Lattice parameter a and density of crystals of space group Fm-3m that contain sulfur, calculated values

Using VASP with PBEsol, the lattice parameter a and density were calculated for 9 crystals of space group Fm-3m that contain sulfur, and the results are collected below. The values of mean atomic mass derive from the composition, not from the calculations.

| crystal | mean atomic mass (u) | a (Å) | density (g/cm³) |
|---|---|---|---|
| ScTaPb2S6 | 83 | 9.6694 | 6.12 |
| FeCo8S8 | 46 | 9.6144 | 5.86 |
| ScPb2BiS6 | 86 | 9.9985 | 5.72 |
| ScPb2PS6 | 68 | 9.3564 | 5.54 |
| ScPb2SbS6 | 77 | 9.7771 | 5.50 |
| ScPb2AsS6 | 73 | 9.5757 | 5.50 |
| Ba2HfTiS6 | 69 | 9.7113 | 5.03 |
| CaLaNi2S6 | 49 | 8.9489 | 4.53 |
| NaSr2OsS6 | 58 | 9.5942 | 4.37 |

Among the crystals listed, ScPb2BiS6 has the largest lattice parameter a (9.9985 Å) and CaLaNi2S6 the smallest (8.9489 Å). Lattice parameter a and mean atomic mass broadly go together in this set, with a larger lattice parameter a usually matched by a higher mean atomic mass. The tendency does not hold for FeCo8S8 compared with ScPb2PS6. Although the lattice parameter a of FeCo8S8 is larger, 9.6144 Å as opposed to 9.3564 Å, its mean atomic mass of 46 u is lower than the 68 u of ScPb2PS6. Although their lattice parameter a is almost equal, at 9.6144 Å for FeCo8S8 and 9.5757 Å for ScPb2AsS6, the two differ markedly in mean atomic mass: 46 u against 73 u. In the series ScPb2PS6 9.3564 Å, ScPb2AsS6 9.5757 Å, ScPb2SbS6 9.7771 Å, ScPb2BiS6 9.9985 Å, where one element moves down its group, the lattice parameter a rises at each step.